This table holds the calculated mean nearest-neighbour distances of 18 crystals that contain boron. The calculations were done in CP2K at the LDA level. Keep in mind that the mean atomic mass comes from the chemical formula, not from the calculations.

```
crystal,structure,mean nearest-neighbour distance (Å),mean atomic mass (u)
InBSb2,P3m1,2.4104,92
AlBSb2,Amm2,2.3679,70
Al3B5Sb8,Pm,2.3024,69
AlB3Sb4,P-43m,2.3334,68
Mo5SiB2,I4/mcm,2.2831,66
AlBSbAs,Pm,2.2369,59
Ga5BP6,Cm,2.1753,45
InTlB2O6,R-3,1.5400,44
AlB3Sb2N2,P3m1,1.9680,41
B4As2PN,Pmm2,1.7125,30
B2AsN,Pm,1.6688,28
GaBN2,P3m1,1.6436,27
B4AsP3,R3m,1.9498,26
AlB3As2N6,P3m1,1.7489,24
B6SbN5,P-62m,1.5278,21
Al5BPN5,P3m1,1.8349,21
CrNiB8,C2/m,1.7719,20
B2PN,Cm,1.6020,17
```

Crystals with a higher mean atomic mass mostly have a larger mean nearest-neighbour distance as well. An exception: InTlB2O6 has a mean atomic mass of 44 u and Al5BPN5 one of 21 u, so the mean atomic mass of InTlB2O6 is higher. Even so, the mean nearest-neighbour distance of InTlB2O6 (1.5400 Å) is smaller than that of Al5BPN5 (1.8349 Å). The tendency also breaks down for GaBN2 and CrNiB8. Although GaBN2 has a higher mean atomic mass than CrNiB8, 27 u versus 20 u, its mean nearest-neighbour distance of 1.6436 Å is smaller than the 1.7719 Å of CrNiB8. Looking at the mean nearest-neighbour distance column, the values range from 1.5278 Å for B6SbN5 up to 2.4104 Å for InBSb2.